# Formation energy, density and volume per atom of crystals that contain zirconium from calculation

Calculations with optPBE-vdW in VASP supply the formation energy, density and volume per atom of 10 crystals that contain zirconium, and the table collects the results.

```
crystal,structure,formation energy (eV/atom),density (g/cm³),volume per atom (Å³)
ZrHfN2,P6_3/mmc,-1.93,10.3,12.0
ZrVW2N2,Amm2,-0.58,11.4,13.0
ZrTiW2N2,Amm2,-0.72,11.0,13.4
ZrW2MoN2,Amm2,-0.44,11.9,13.5
ZrNbW2N2,Amm2,-0.61,11.6,13.8
ScZr3S4,Pm-3m,-1.63,5.1,18.1
Zr5Se3S,Cm,-1.21,6.1,22.0
ZrMoTe2S2,P-6m2,-0.70,5.9,23.6
Zr3SeS5,R3,-1.68,3.9,24.1
Zr2TiSe4S2,P-3m1,-1.38,4.6,24.3
```

Zr2TiSe4S2 stands out with a volume per atom of 24.3 Å³, the largest in the table, while the volume per atom of ZrHfN2, at 12.0 Å³, is the smallest. The table suggests that the density runs against the volume per atom, so that a larger volume per atom generally goes along with a lower density.

A counterexample is provided by ZrW2MoN2, whose volume per atom of 13.5 Å³ is larger than the 12.0 Å³ of ZrHfN2, while its density (11.9 g/cm³) is nevertheless higher than the 10.3 g/cm³ of ZrHfN2. The larger volume per atom of ZrW2MoN2 would on its own lower its density, yet ZrW2MoN2 is still denser than ZrHfN2. This follows entirely from the mass of its atoms: their average is 97.14 u, while that of ZrHfN2 is 74.43 u. As density equals the mean atomic mass divided by the volume per atom, the greater mass outweighs the greater volume. Among the crystals in the table, 5 contain sulfur. Their mean volume per atom is 22.4 Å³, whereas the mean for the others is 13.1 Å³.